Arsenic-doped crystals that contain silicon, distance to the site's neighbours and change in volume per atom

Calculated distance to the site's neighbours and change in volume per atom of 8 arsenic-doped crystals that contain silicon are given below. Method: MACE-MPA-0. Program: MACE.

```
crystal     crystal structure                      defect  mean distance to neighbours (Å)  change in volume (%)
Si2Ge3Sn2C                R3m  As-doped, cell of 32 atoms                             2.54                  0.12
Ta6SiGe                  Pm-3  As-doped, cell of 32 atoms                             2.89                  0.98
Si5Sn                    P3m1  As-doped, cell of 24 atoms                             2.57                  0.78
Si2C                    P-3m1  As-doped, cell of 24 atoms                             2.30                  8.60
ZrSiO4               I4_1/amd  As-doped, cell of 48 atoms                             2.17                  3.05
NbSiC2                    R3m  As-doped, cell of 28 atoms                             2.37                  2.74
Nb4CoSi                P4/mcc  As-doped, cell of 24 atoms                             2.69                  0.33
Si3C                     P3m1  As-doped, cell of 32 atoms                             2.35                  7.46
```

As-doped Ta6SiGe has the largest distance to the site's neighbours in the table (2.89 Å), As-doped ZrSiO4 the smallest (2.17 Å). Change in volume per atom and distance to the site's neighbours tend to move in opposite directions: where change in volume per atom is larger, distance to the site's neighbours is mostly smaller. The tendency does not hold for As-doped Ta6SiGe and As-doped Si2Ge3Sn2C. Although the change in volume per atom of As-doped Ta6SiGe (0.98 %) is larger than that of As-doped Si2Ge3Sn2C (0.12 %), its distance to the site's neighbours (2.89 Å) is larger than that of As-doped Si2Ge3Sn2C (2.54 Å).